### Calculated mean nearest-neighbour distance and density of crystals of space group P3m1

The mean nearest-neighbour distance and density given here for 11 crystals of space group P3m1 are calculated values (MACE-MPA-0, MACE). The mean atomic mass in the table is determined by the composition alone and is not an output of the calculations.

```
crystal,mean nearest-neighbour distance (Å),mean atomic mass (u),density (g/cm³)
InAu,2.8079,156,10.709
Zr2HfPb3Se9,2.7079,113,6.190
AlIr,2.5603,110,12.614
SiSn,2.5329,73,4.458
SiGePb2C4,2.0227,70,7.898
Ni7Si2Sn2,2.3620,64,8.006
La2LuYO6,2.3409,64,7.117
GaBAs2,2.2175,58,5.106
TiAlCu,2.6709,46,5.085
AlGa3AsN3,2.0157,44,5.363
Al7BN8,1.8018,19,3.234
```

Among the listed crystals, the mean nearest-neighbour distance is largest for InAu (2.8079 Å) and smallest for Al7BN8 (1.8018 Å). The mean atomic mass tends to increase with the mean nearest-neighbour distance: crystals whose mean nearest-neighbour distance is larger mostly have a higher mean atomic mass. Although the mean nearest-neighbour distance of TiAlCu (2.6709 Å) is larger than that of SiGePb2C4 (2.0227 Å), the mean atomic mass of TiAlCu (46 u) is lower than that of SiGePb2C4 (70 u). A similar mean nearest-neighbour distance does not imply a similar mean atomic mass, as seen for Zr2HfPb3Se9 (2.7079 Å, 113 u) and TiAlCu (2.6709 Å, 46 u).